Below you find the effective electron mass and minimum direct gap of 6 crystals of two elements. None of these values were measured. They were calculated with r2SCAN in VASP 6.6.1. All structures had been relaxed in advance. That relaxation used PBE, a different method. The average atomic mass is given for reference. It follows from the formula of each crystal.

| crystal | electron mass (mₑ) | minimum direct gap (eV) | mean atomic mass (u) |
|---|---|---|---|
| SiO2 (C222_1) | 0.550 | 6.176 | 20.0 |
| Al2O3 (Ia-3) | 0.383 | 6.048 | 20.4 |
| TiO2 (P3_221) | 1.226 | 3.854 | 26.6 |
| RuS2 (Pa-3) | 0.357 | 1.030 | 55.1 |
| Ta2O5 (Cm) | 2.282 | 3.527 | 63.1 |
| GeSe2 (Fdd2) | 0.321 | 1.916 | 76.9 |

Which crystal has the largest minimum direct gap? The answer is SiO2, with 6.176 eV. The smallest minimum direct gap is found for RuS2, with 1.030 eV. A pattern appears when we sort by mean atomic mass. As the mean atomic mass becomes higher, the minimum direct gap mostly becomes smaller. Some crystals may break the pattern. Be careful with this trend. For Ta2O5, the mean atomic mass is 63.1 u and the minimum direct gap is 3.527 eV. For RuS2, the mean atomic mass is 55.1 u and the minimum direct gap is 1.030 eV. Here the higher mean atomic mass comes with a minimum direct gap that is larger.